### Films that contain phosphorus: band gap, electron affinity, ionisation energy and mean nearest-neighbour distance

The table lists band gap, electron affinity, ionisation energy and mean nearest-neighbour distance for 9 films that contain phosphorus. All values were calculated with AM05 in SIESTA.

```
crystal            crystal structure                     film  band gap (eV)  electron affinity (eV)  ionisation energy (eV)  mean nearest-neighbour distance (Å)
AlP(10-10)                  wurtzite                    6.7 Å            1.7                   3.853                    5.60                                2.322
ZnP2(001)                          –   14 Å, P at the surface            1.6                   3.191                    4.77                                2.233
Zn3AsP5(001)                       –  14 Å, As at the surface            1.5                   3.038                    4.50                                2.248
Zn3SbP5(001)                       –  14 Å, Sb at the surface            1.3                   2.780                    4.07                                2.265
YInP2(110)                         –    8 Å, Y at the surface            0.5                   3.749                    4.26                                2.617
CdSiP2(11-20)                      –    8 Å, P at the surface            0.5                   4.540                    5.03                                2.285
Cd2Si2AsP3(11-20)                  –   8 Å, As at the surface            0.5                   4.435                    4.91                                2.311
Cd2Si2SbP3(11-20)                  –   8 Å, Sb at the surface            0.4                   4.211                    4.61                                2.337
GaIn4As4P(100)                 I-4m2                    6.3 Å            0.4                   4.411                    4.78                                2.579
```

At 4.540 eV, the electron affinity of CdSiP2(11-20) is the largest in the table. The smallest is that of Zn3SbP5(001), at 2.780 eV. Where the ionisation energy is higher, the electron affinity is usually larger as well. The trend is not followed by AlP(10-10) and Cd2Si2AsP3(11-20). The ionisation energy of AlP(10-10) is higher (5.60 eV, against 4.91 eV for Cd2Si2AsP3(11-20)), while the electron affinity of AlP(10-10), at 3.853 eV, is smaller than the 4.435 eV of Cd2Si2AsP3(11-20). For ZnP2(001) and GaIn4As4P(100), the ionisation energy is nearly identical (4.77 eV, 4.78 eV), while the electron affinity is clearly different (3.191 eV, 4.411 eV). A mean electron affinity of 3.003 eV is found for the 3 crystals that contain zinc, against 4.200 eV for the rest.